Calculated band gap and refractive index of crystals that contain titanium

For 11 crystals that contain titanium, the band gap and refractive index were calculated with LDA in VASP 6.6.1. The values are collected in the following table. Before these calculations, all structures were relaxed with r2SCAN.

| crystal | structure | band gap (eV) | long-wavelength refractive index |
|---|---|---|---|
| Sc2TiSnO7 | Cm | 4.061 | 2.046 |
| CaTiO3 | R-3 | 3.600 | 2.188 |
| SrCaTi2O6 | R3 | 3.531 | 2.184 |
| BaTiO3 | R3m | 2.387 | 2.417 |
| Ba2ZrTiO6 | Fm-3m | 2.272 | 2.392 |
| SrTi2PbO6 | Pmm2 | 2.006 | 2.548 |
| Sr2TiO4 | I4/mmm | 1.917 | 2.252 |
| TiO2 | rutile | 1.768 | 2.845 |
| PbTiO3 | P4mm | 1.678 | 2.564 |
| Ti2SnPbO6 | I4mm | 1.038 | 2.569 |
| TiSnO3 | P4mm | 0.879 | 2.609 |

Crystals with a larger band gap tend to have a lower refractive index. BaTiO3 and Sr2TiO4 run against this tendency. BaTiO3 has the larger band gap of the two (2.387 eV and 1.917 eV), while its refractive index is higher (2.417 and 2.252).

TiO2 and Ti2SnPbO6 form a further exception: the larger band gap belongs to TiO2 (1.768 eV compared with 1.038 eV), yet its refractive index is higher (2.845 compared with 2.569). Of all entries, TiO2 shows the highest refractive index and Sc2TiSnO7 the lowest, with values of 2.845 and 2.046.